**Results for crystals of 5 elements: elastic constant C33, band gap and elastic constant C44**

Using PBEsol in the unnamed plane-wave code, we calculate the elastic constant C33, band gap and elastic constant C44 for each of 15 crystals of 5 elements. The table shows the values.

```
crystal        structure  C33 (GPa)  band gap (eV)  C44 (GPa)
Zn2Cd2TeSe2S        P3m1     103.35            0.0      16.13
BaSr2CaSb2O         I4mm      50.71            0.8      19.48
AlGaIn2Cd2O8         R3m     272.75            0.8      24.39
ZrTiSnPbO6           R3m     194.37            2.0      26.17
Rb2KTaNb2O9         P3m1     238.07            2.2      28.83
Sr2Li2SeSF2         P4mm      72.75            3.3      35.72
BaScBO3F2          P-62c      96.06            5.1      38.82
La2HSeSF           P-6m2     118.95            1.7      52.12
BaSrHfPbO6      P4_2/mmc     289.45            1.8      68.80
Lu4ScAl2GaO12         R3     237.98            3.6      79.39
Nb2V2Si4As3P        I4mm     353.95            0.0      84.58
Ta2V2Si4As3P        I4mm     365.34            0.0      86.84
BaSrHfTiO6        P4/nmm     345.77            1.9      99.13
ZrHf2TiC2N2       P4/mmm     577.43            0.0     177.82
ZrTaNbVC4            R3m     526.25            0.0     232.73
```

BaSr2CaSb2O gives the lowest elastic constant C33 we find in this table, 50.71 GPa, while ZrHf2TiC2N2 gives the highest elastic constant C33, 577.43 GPa. Crystals with a higher elastic constant C33 mostly have a higher elastic constant C44 as well. AlGaIn2Cd2O8 and BaScBO3F2 go against this tendency: AlGaIn2Cd2O8 has the higher elastic constant C33 (272.75 GPa against 96.06 GPa), yet its elastic constant C44 is lower, 24.39 GPa against 38.82 GPa. Among the crystals that contain zirconium, 3 in all, the mean elastic constant C33 is 432.68 GPa. For the rest it is 212.09 GPa.

Band gaps calculated with PBEsol usually come out smaller than measured band gaps.